## Point defects in crystals that contain caesium: maximum gap near the Fermi level and maximum atomic spin moment

The table lists the maximum gap near the Fermi level and maximum atomic spin moment of 7 point defects in crystals that contain caesium, which we calculate with LDA in SIESTA. We use crystal structures that were previously relaxed with PBE.

```
crystal       crystal structure                             defect  max. gap near the Fermi level (eV)  max. spin moment of an atom (μB)
Cs2PtCl6                  Fm-3m          S-doped, cell of 36 atoms                                 0.9                             0.813
Cs2Au2Br3Cl3               Fmm2         Te-doped, cell of 30 atoms                                 1.2                             0.511
CsCu2Br3                   Cmcm       Cs vacancy, cell of 23 atoms                                 2.2                             0.081
CsLiSO4                    P6_3        S vacancy, cell of 27 atoms                                 2.3                             1.450
CsK3Br4                   Im-3m          S-doped, cell of 32 atoms                                 2.9                             0.840
CsMgCl3                P6_3/mmc  Cs interstitial, cell of 31 atoms                                 3.9                             0.411
Cs2NaYF6                  Fm-3m       Cs vacancy, cell of 29 atoms                                 6.7                             0.086
```

With 6.7 eV, the Cs vacancy in Cs2NaYF6 tops the table in maximum gap near the Fermi level, and S-doped Cs2PtCl6 comes last with 0.9 eV. No consistent trend links the maximum gap near the Fermi level to the maximum atomic spin moment among the crystals listed.